## The shear modulus and band gap of crystals that contain iodine

We calculated the shear modulus and band gap of 11 crystals that contain iodine with r2SCAN+rVV10 in the unnamed plane-wave code, and the results are listed below.

<table>
<tr><th>crystal</th><th>shear modulus (GPa)</th><th>band gap (eV)</th></tr>
<tr><td>LaYGeI2 (P2/m)</td><td>15</td><td>0.41</td></tr>
<tr><td>MnI2 (C2/m)</td><td>11</td><td>2.30</td></tr>
<tr><td>CdI2 (P6_3mc)</td><td>9</td><td>2.63</td></tr>
<tr><td>CdI2 (R-3m)</td><td>9</td><td>2.69</td></tr>
<tr><td>CdI2 (P3m1)</td><td>9</td><td>2.68</td></tr>
<tr><td>CdI2 (CdI2 type)</td><td>9</td><td>2.77</td></tr>
<tr><td>Cd2AsI (P3m1)</td><td>8</td><td>0.15</td></tr>
<tr><td>CdPbI4 (R-3m)</td><td>8</td><td>2.29</td></tr>
<tr><td>CaPb3I8 (P-3m1)</td><td>7</td><td>3.01</td></tr>
<tr><td>PbI2 (P3m1)</td><td>7</td><td>2.59</td></tr>
<tr><td>Pb3I5Br (P3m1)</td><td>7</td><td>2.51</td></tr>
</table>

Sorting by shear modulus leaves the band gap scattered without a clear pattern. The band gap ranges from 0.15 eV for Cd2AsI up to 3.01 eV for CaPb3I8.